Calculated transverse speed of sound and lattice parameter a of crystals of space group P3m1 that contain sulfur

Values: transverse speed of sound and lattice parameter a of 12 crystals of space group P3m1 that contain sulfur, obtained from PET-OMAD-S+D3(BJ) calculations run in UPET 0.3.1.

```
crystal      transverse speed of sound (km/s)   a (Å)
CdZnS2                                    2.2  3.8922
Mg6TeSe3S2                                2.0  4.1426
Mg3Te2S                                   1.8  4.2959
MgCdHgS3                                  1.7  4.0550
Zn2Cd4Se3S3                               1.9  4.0404
Zn3Te2S                                   2.2  4.0817
Cd6TeSe3S2                                1.6  4.2366
Cd3Te2S                                   1.6  4.3713
MgZn5Te3S3                                2.2  4.0371
MgZnHgS3                                  2.0  3.9335
Zn6TeSe3S2                                2.3  3.9227
MgBeHgS3                                  2.1  3.7906
```

Crystals with a larger lattice parameter a mostly have a lower transverse speed of sound. Zn3Te2S goes against this: its lattice parameter a is larger than that of MgZnHgS3 (4.0817 Å against 3.9335 Å), yet its transverse speed of sound is higher (2.2 km/s against 2.0 km/s). The lattice parameter a hardly separates MgCdHgS3 (4.0550 Å) from MgZn5Te3S3 (4.0371 Å), but the transverse speed of sound does: 1.7 km/s against 2.2 km/s. The 6 crystals that contain zinc average 2.1 km/s in transverse speed of sound, the others 1.8 km/s.